Listed in the table are the surface energy, minimum direct gap, electron affinity and ionisation energy of 8 films that contain selenium, computed with PBE using the GPAW code.

```json
[
  {"crystal": "Cs2Se3(100)", "crystal structure": "Cmc2_1", "film": "8.1 Å", "surface energy (J/m²)": 0.14, "minimum direct gap (eV)": 1.113, "electron affinity (eV)": 3.3, "ionisation energy (eV)": 4.36},
  {"crystal": "CuBiTeSe(010)", "crystal structure": "Pmc2_1", "film": "8.7 Å", "surface energy (J/m²)": 0.13, "minimum direct gap (eV)": 0.418, "electron affinity (eV)": 4.4, "ionisation energy (eV)": 4.65},
  {"crystal": "GeSnSe2(11-20)", "crystal structure": "R3m", "film": "8.2 Å", "surface energy (J/m²)": 0.17, "minimum direct gap (eV)": 0.971, "electron affinity (eV)": 3.9, "ionisation energy (eV)": 4.81},
  {"crystal": "Hg5Te3Se2(100)", "crystal structure": "Imm2", "film": "9.2 Å", "surface energy (J/m²)": 0.11, "minimum direct gap (eV)": 0.687, "electron affinity (eV)": 4.5, "ionisation energy (eV)": 5.16},
  {"crystal": "ZnPbSeS(10-10)", "crystal structure": "P6_3mc", "film": "10.2 Å", "surface energy (J/m²)": 0.14, "minimum direct gap (eV)": 1.425, "electron affinity (eV)": 4.0, "ionisation energy (eV)": 5.28},
  {"crystal": "Zn4TeSe2S(11-20)", "crystal structure": "P3m1", "film": "10.2 Å", "surface energy (J/m²)": 0.19, "minimum direct gap (eV)": 1.586, "electron affinity (eV)": 3.8, "ionisation energy (eV)": 5.38},
  {"crystal": "In2SeS2(100)", "crystal structure": "C2", "film": "14.8 Å", "surface energy (J/m²)": 0.27, "minimum direct gap (eV)": 0.521, "electron affinity (eV)": 5.4, "ionisation energy (eV)": 5.92},
  {"crystal": "Cd4SeS3(010)", "crystal structure": "Cm", "film": "8.5 Å", "surface energy (J/m²)": 0.28, "minimum direct gap (eV)": 1.744, "electron affinity (eV)": 4.3, "ionisation energy (eV)": 6.03}
]
```

A higher surface energy and a higher ionisation energy tend to go together in these crystals, even if not every crystal fits the pattern. One exception is worth pointing out: Cs2Se3(100) has a higher surface energy than Hg5Te3Se2(100) (0.14 J/m² against 0.11 J/m²), but its ionisation energy is lower, 4.36 eV compared with 5.16 eV. It helps to split the table in two. Of the crystals, 4 contain sulfur, and their mean surface energy is 0.22 J/m², whereas the other crystals have a mean of 0.14 J/m².